Values for gap between filled and empty levels and maximum atomic spin moment of 11 indium vacancies come from LDA calculations run in CP2K. The structures were relaxed with PBE beforehand.

```
crystal      crystal structure                                                                                defect  gap between filled and empty levels (eV)  max. spin moment of an atom (μB)
GaInN2                   P-4m2                                                          In vacancy, cell of 31 atoms                                      0.14                              0.68
In2O3                     Ia-3                                            In vacancy (site 2 of 2), cell of 39 atoms                                      0.00                              0.35
ScIn3O6                     R3                                            In vacancy (site 1 of 3), cell of 29 atoms                                      0.00                              0.59
AlInHgSe2S2                 C2                                                          In vacancy, cell of 34 atoms                                      0.34                              0.44
Y2GaInN4                 P-42m                                                          In vacancy, cell of 31 atoms                                      0.02                              0.60
GaIn4P5                    R3m                                            In vacancy (site 4 of 4), cell of 29 atoms                                      0.00                              0.24
YAlIn2N4                  P3m1  In vacancy (site 2 of 2), +1.5% biaxial strain in the (0001) plane, cell of 31 atoms                                      0.11                              0.74
AlGaIn2N4                 P3m1                                            In vacancy (site 1 of 2), cell of 31 atoms                                      0.00                              0.77
GaIn3N4                   P3m1                                            In vacancy (site 2 of 3), cell of 31 atoms                                      0.00                              0.74
YAl2InN4                  P3m1                                                          In vacancy, cell of 31 atoms                                      0.08                              0.74
AlGaIn4N6                   Cm                                            In vacancy (site 1 of 4), cell of 35 atoms                                      0.00                              0.71
```

Sorting by the maximum atomic spin moment does not sort the gap between filled and empty levels in any clear way. The In vacancy in AlGaIn2N4 has the largest maximum atomic spin moment (0.77 μB), the In vacancy in GaIn4P5 the smallest (0.24 μB). The 7 crystals that contain nitrogen have a mean maximum atomic spin moment of 0.71 μB, the others 0.40 μB.